This table gives calculated maximum gap near the Fermi level and maximum atomic spin moment for 10 point defects in crystals that contain oxygen. The calculations used DSH and were run in VASP. The calculations start from structures previously relaxed with r2SCAN.

| crystal | crystal structure | defect | max. gap near the Fermi level (eV) | max. spin moment of an atom (μB) |
|---|---|---|---|---|
| BiFeO3 | R3c | Te-doped, cell of 30 atoms | 1.8 | 4.3 |
| ZnO | wurtzite | Rh-doped, cell of 36 atoms | 2.5 | 2.3 |
| AlAgSiO4 | I-4 | Sn-doped, cell of 35 atoms | 3.2 | 0.3 |
| SrO | rock salt | As-doped, cell of 32 atoms | 3.4 | 0.4 |
| YGaO3 | P6_3cm | Cd-doped, cell of 30 atoms | 3.6 | 0.3 |
| LiNbO3 | R-3 | Hg-doped, cell of 40 atoms | 4.3 | 0.4 |
| LaVO4 | I4_1/amd | Ti-doped, cell of 36 atoms | 4.4 | 0.2 |
| BaZrO3 | cubic perovskite | Br-doped, cell of 40 atoms | 4.4 | 0.1 |
| TaInO4 | P2/c | Zn-doped, cell of 24 atoms | 5.2 | 0.2 |
| ZrSiO4 | I4_1/a | Ga-doped, cell of 60 atoms | 6.3 | 0.1 |

There is a general tendency for the maximum gap near the Fermi level to be smaller when the maximum atomic spin moment is larger. Against this tendency, the maximum gap near the Fermi level of Hg-doped LiNbO3 is larger than that of Sn-doped AlAgSiO4, 4.3 eV as opposed to 3.2 eV, even though Hg-doped LiNbO3 has the larger maximum atomic spin moment of the two (0.4 μB as opposed to 0.3 μB).